Below are calculated density, mean nearest-neighbour distance and formation energy for 7 crystals that contain bismuth. The values come from rSCAN calculations run in GPAW 26.7.0.

<table>
<tr><th>crystal</th><th>density (g/cm³)</th><th>mean nearest-neighbour distance (Å)</th><th>formation energy (eV/atom)</th></tr>
<tr><td>BiTe (P6_3/mmc)</td><td>6.7</td><td>3.1411</td><td>0.1342</td></tr>
<tr><td>Au2SnBi (P-6m2)</td><td>12.1</td><td>2.8592</td><td>-0.0483</td></tr>
<tr><td>Rh2Bi (antifluorite)</td><td>11.7</td><td>2.6760</td><td>0.0759</td></tr>
<tr><td>BiTe (zinc blende)</td><td>6.0</td><td>3.1162</td><td>0.2364</td></tr>
<tr><td>HfRhBi (half-Heusler)</td><td>12.5</td><td>2.7651</td><td>-0.7393</td></tr>
<tr><td>BiSb (rock salt)</td><td>8.5</td><td>3.1832</td><td>0.0610</td></tr>
<tr><td>BiTe (rock salt)</td><td>8.2</td><td>3.2382</td><td>-0.0460</td></tr>
</table>

Across the table, the density largely falls as the formation energy rises. Rh2Bi has a higher formation energy than BiTe (rock salt), 0.0759 eV/atom against -0.0460 eV/atom, but a higher density, 11.7 g/cm³ against 8.2 g/cm³. This runs against the trend. The 3 crystals that contain tellurium have a mean formation energy of 0.1082 eV/atom. For the others, the mean is -0.1627 eV/atom.